This table collects calculated minimum direct gap and density for 7 crystals of two elements. The method throughout is PBE+SOC, and the program is SIESTA.

| crystal | structure | minimum direct gap (eV) | density (g/cm³) |
|---|---|---|---|
| NaH | rock salt | 4.6 | 1.406 |
| MgS | zinc blende | 3.3 | 1.981 |
| LiBr | NiAs type | 4.8 | 3.405 |
| CaSe | rock salt | 3.1 | 3.721 |
| GaP | R-3m | 1.2 | 3.915 |
| GaP | wurtzite | 1.3 | 3.936 |
| CaTe | rock salt | 2.6 | 4.233 |

As a rule, crystals with a higher density have a smaller minimum direct gap, though the tendency is not strict. Compare CaTe with GaP (R-3m): the density of CaTe is higher (4.233 g/cm³ against 3.915 g/cm³), while its minimum direct gap is larger (2.6 eV against 1.2 eV). This runs against the tendency. The highest density in the table belongs to CaTe (4.233 g/cm³). The lowest density belongs to NaH (1.406 g/cm³).